The table below lists defect formation energy and gap between filled and empty levels for 10 point defects in crystals that contain germanium, calculated with PBEsol in Quantum ESPRESSO 7.5.

```
crystal,crystal structure,defect,defect formation energy (eV),gap between filled and empty levels (eV)
TiGeO4,F-43m,"Ti-on-Ge antisite, cell of 24 atoms",-4.2,3.90
SiGeN2O,Cm,"Si-on-Ge antisite, cell of 30 atoms",-2.7,3.67
Si3Ge3Sn2,Cm,"Ge-on-Sn antisite (next to 2 Ge, 1 Si and 1 Sn), cell of 32 atoms",-0.1,0.17
Si3Ge5,Cm,"Ge-on-Si antisite (site 2 of 3), cell of 32 atoms",0.0,0.45
SiGe2,F222,"Si-on-Ge antisite (next to 2 Ge and 2 Si), −1% biaxial strain in the (110) plane, cell of 30 atoms",0.0,0.32
MgGeN2,P3m1,"Mg-on-Ge antisite, cell of 36 atoms",0.6,0.00
Si2GeN4,Cc,"H interstitial, cell of 29 atoms",2.3,0.00
Si3Ge3N8,P-6,"H interstitial, cell of 29 atoms",2.4,0.00
HfNiGe,half-Heusler,"Ge vacancy, cell of 23 atoms",4.6,0.00
Ge3N4,Fd-3m,"Ge vacancy (6-fold site), cell of 27 atoms",7.8,0.00
```

The data indicate that a smaller gap between filled and empty levels is usually found alongside a higher defect formation energy. One departure from this concerns the Ge-on-Si antisite in Si3Ge5 and the Ge-on-Sn antisite in Si3Ge3Sn2. Although the defect formation energy of the Ge-on-Si antisite in Si3Ge5 is higher, at 0.0 eV against -0.1 eV, its gap between filled and empty levels is larger, at 0.45 eV against 0.17 eV. Energies are stated for neutral defects, where atoms are exchanged with the pure elements.